The table that follows gives calculated values of band gap and mean nearest-neighbour distance for 8 films that contain sulfur. All calculations were run in GPAW with PBEsol.

```
crystal          crystal structure    film  band gap (eV)  mean nearest-neighbour distance (Å)
Na2S(001)                     Pnma   8.3 Å          1.920                                 2.68
Pb6TeSe2S3(100)               C2/m  12.8 Å          0.816                                 2.82
Na4ZnCdS4(001)                I222  10.9 Å          2.177                                 2.55
LiCuS2(100)                   Pnnm  11.7 Å          0.617                                 2.29
LiNbS3(11-20)                  R-3   6.1 Å          0.919                                 2.33
Ir2SbAsS2(001)                P2_1   5.9 Å          0.418                                 2.35
Cd3Se2S(001)                  Immm  17.7 Å          0.000                                 2.70
ZnHgS2(11-20)                  R3m   5.9 Å          1.555                                 2.32
```

The band gap gives little indication of the mean nearest-neighbour distance here. Of the crystals listed, Pb6TeSe2S3(100) has the largest mean nearest-neighbour distance, at 2.82 Å, and LiCuS2(100) the smallest, at 2.29 Å.